Calculated defect formation energy, maximum shift of a host atom and outward shift of the neighbours for silicon vacancies

This table covers 10 silicon vacancies. Their defect formation energy, maximum shift of a host atom and outward shift of the neighbours come from SevenNet-l3i5+D3(BJ) calculations run in SevenNet 0.13.0.

\begin{tabular}{lrrrrr}
\hline
crystal & crystal structure & defect & defect formation energy (eV) & max. shift of a host atom (Å) & mean outward shift of neighbours (Å) \\
\hline
Si5GeN8 & Pm & Si vacancy (site 2 of 5), cell of 27 atoms & 11.4 & 0.208 & 0.10 \\
Si2GeN4 & P2\_1/m & Si vacancy (site 1 of 2), cell of 27 atoms & 11.5 & 0.185 & 0.13 \\
WSi2 & P6\_222 & Si vacancy, cell of 26 atoms & 0.5 & 0.169 & -0.04 \\
SiC & P6\_3mc & Si vacancy (site 2 of 2), −1.5\% biaxial strain in the (0001) plane, cell of 31 atoms & 6.8 & 0.148 & 0.14 \\
CoSi & P2\_13 & Si vacancy, cell of 31 atoms & 0.6 & 0.075 & -0.01 \\
Si4SnC5 & I-4 & Si vacancy, cell of 29 atoms & 7.2 & 0.254 & 0.16 \\
Hf3Si3N8 & R3 & Si vacancy, cell of 27 atoms & 7.0 & 1.069 & 0.51 \\
Y2Si2O7 & C2/m & Si vacancy, cell of 32 atoms & 15.7 & 0.582 & 0.12 \\
HfSiC2 & R3m & Si vacancy, cell of 27 atoms & 5.9 & 0.696 & 0.58 \\
Si3N4 & P6\_3/m & Si vacancy, cell of 41 atoms & 8.6 & 0.180 & 0.11 \\
\hline
\end{tabular}

The largest maximum shift of a host atom in the table belongs to the Si vacancy in Hf3Si3N8, at 1.069 Å, and the smallest to the Si vacancy in CoSi, at 0.075 Å. In most pairs, the crystal with the larger outward shift of the neighbours also has the larger maximum shift of a host atom. The tendency fails for the Si vacancy in SiC and the Si vacancy in Si5GeN8. Although the Si vacancy in SiC has the larger outward shift of the neighbours, 0.14 Å against 0.10 Å, its maximum shift of a host atom of 0.148 Å is smaller than the 0.208 Å of the Si vacancy in Si5GeN8.